### Maximum atomic spin moment and volume per atom of crystals that contain boron

This table lists the maximum atomic spin moment and volume per atom of 7 crystals that contain boron. The values were calculated with PBEsol in GPAW 26.7.0. Unlike the other values, the mean atomic mass is not a result of the calculations. It is taken from the formula. These results do not prove that the crystals can be made. Some of the crystals exist only on paper.

| crystal | structure | max. spin moment of an atom (μB) | volume per atom (Å³) | mean atomic mass (u) |
|---|---|---|---|---|
| MnFeW4B4 | P4/m | 1.67 | 10.36 | 88.94 |
| CoMoB | P-62m | 0.15 | 10.04 | 55.23 |
| VMn3In2B4 | Cm | 0.81 | 10.53 | 48.86 |
| MnCrFe8Si2B4 | I4/m | 1.81 | 9.54 | 40.82 |
| MnFe3B4 | Pm | 1.59 | 7.90 | 33.21 |
| Mn2AlB2 | Cmmm | 0.35 | 8.90 | 31.70 |
| Al2FeB6 | C2/m | 1.86 | 8.11 | 19.41 |

The table spans values of the volume per atom from 7.90 Å³ to 10.53 Å³. The top value is found for VMn3In2B4. The bottom value is found for MnFe3B4. Most crystals with a larger volume per atom also show a higher mean atomic mass. This does not have to hold for every pair. One exception can be seen when VMn3In2B4 is compared with MnFeW4B4. VMn3In2B4 has the larger volume per atom, 10.53 Å³ against 10.36 Å³. But its mean atomic mass is lower, 48.86 u against 88.94 u.